The table lists the basal-plane thermal expansion coefficient at 300 K, heat capacity at 300 K, entropy at 298 K and longitudinal speed of sound of 11 crystals of space group P3m1, calculated with PBEsol in VASP 6.6.1.

| crystal | basal-plane thermal expansion coefficient at 300 K (×10⁻⁶/K) | isobaric heat capacity at 300 K (J/(K·mol of atoms)) | entropy at 298 K (J/(K·mol of atoms)) | longitudinal speed of sound (km/s) |
|---|---|---|---|---|
| CdHgTeSe | 5.6 | 24 | 49.1 | 3.043 |
| ZnBeCdTe3 | 7.1 | 23 | 38.9 | 3.716 |
| AlGa2Sb3 | 5.2 | 24 | 37.0 | 4.273 |
| ZnHgS2 | 5.4 | 23 | 37.0 | 3.945 |
| SiGe | 3.9 | 22 | 25.7 | 6.314 |
| Si3Ge | 2.7 | 21 | 22.8 | 7.242 |
| Ga2BP3 | 5.7 | 20 | 21.6 | 6.910 |
| YScInN3 | 8.9 | 21 | 20.7 | 7.171 |
| Al3P2N | 9.7 | 20 | 19.7 | 8.014 |
| GaB2P3 | 3.5 | 18 | 15.9 | 8.086 |
| ScAlGaN3 | 8.8 | 19 | 15.8 | 8.947 |

The longitudinal speed of sound ranges from 3.043 km/s for CdHgTeSe to 8.947 km/s for ScAlGaN3. A higher longitudinal speed of sound is, for the most part, accompanied by a lower entropy at 298 K. Si3Ge and Ga2BP3 go against this tendency: Si3Ge has the higher longitudinal speed of sound of the two (7.242 km/s against 6.910 km/s), yet its entropy at 298 K, 22.8 J/(K·mol of atoms), is higher than that of Ga2BP3, 21.6 J/(K·mol of atoms). The mean longitudinal speed of sound is 8.044 km/s for the 3 crystals that contain nitrogen and 5.441 km/s for the others.